Here are 16 antimony vacancies. For each I give the outward shift of the neighbours and maximum shift of a host atom as I calculated them at the PBEsol level with the unnamed code.

\begin{tabular}{lrrrr}
\hline
crystal & crystal structure & defect & mean outward shift of neighbours (Å) & max. shift of a host atom (Å) \\
\hline
In2SbP & P-4m2 & Sb vacancy, cell of 31 atoms & -0.47 & 0.670 \\
GaBSb2 & R3m & Sb vacancy (next to 1 B and 3 Ga), cell of 27 atoms & -0.43 & 0.705 \\
Ga2In2Sb3As & Cm & Sb vacancy (site 3 of 3), cell of 31 atoms & -0.31 & 1.140 \\
Ga3InSb2As2 & Pmm2 & Sb vacancy (next to 2 Ga and 2 In), cell of 31 atoms & -0.30 & 0.645 \\
GaInSbP & R3m & Sb vacancy (next to 1 Ga and 3 In), cell of 31 atoms & -0.26 & 0.496 \\
Al5GaSb6 & Cm & Sb vacancy (site 6 of 6), cell of 35 atoms & -0.25 & 0.606 \\
SnSb2Te2S2 & R-3m & Sb vacancy, cell of 27 atoms & -0.20 & 0.313 \\
GeSb2Te4 & R-3m & Sb vacancy, cell of 27 atoms & -0.17 & 0.239 \\
Cu3SbSe4 & Pmn2\_1 & Sb vacancy, cell of 31 atoms & -0.15 & 0.202 \\
ThSbTe & P4/nmm & Sb vacancy, cell of 23 atoms & -0.07 & 0.169 \\
Zr2Sb & I4/mmm & Sb vacancy, cell of 29 atoms & -0.02 & 0.105 \\
Ni2SbAs & P-6m2 & Sb vacancy, cell of 31 atoms & 0.00 & 0.087 \\
SrCuSb & P6\_3/mmc & Sb vacancy, cell of 23 atoms & 0.05 & 0.053 \\
NiSb2 & Pnnm & Sb vacancy, cell of 23 atoms & 0.06 & 0.223 \\
GdSb & rock salt & Sb vacancy, cell of 31 atoms & 0.08 & 0.076 \\
BSb & zinc blende & Sb vacancy, cell of 31 atoms & 0.14 & 0.139 \\
\hline
\end{tabular}

The Sb vacancy in BSb comes out on top in outward shift of the neighbours at 0.14 Å, while the Sb vacancy in In2SbP sits at the bottom with −0.47 Å. Where the maximum shift of a host atom is larger, the outward shift of the neighbours is mostly smaller. I'd point out the Sb vacancy in NiSb2 and the Sb vacancy in Zr2Sb as a counterexample. The Sb vacancy in NiSb2 has a maximum shift of a host atom of 0.223 Å and the Sb vacancy in Zr2Sb one of 0.105 Å, while their outward shifts of the neighbours are 0.06 Å and −0.02 Å, so the outward shift of the neighbours of the Sb vacancy in NiSb2 is larger. I averaged the outward shift of the neighbours separately: −0.33 Å for the 4 crystals that contain indium, and −0.08 Å for the rest.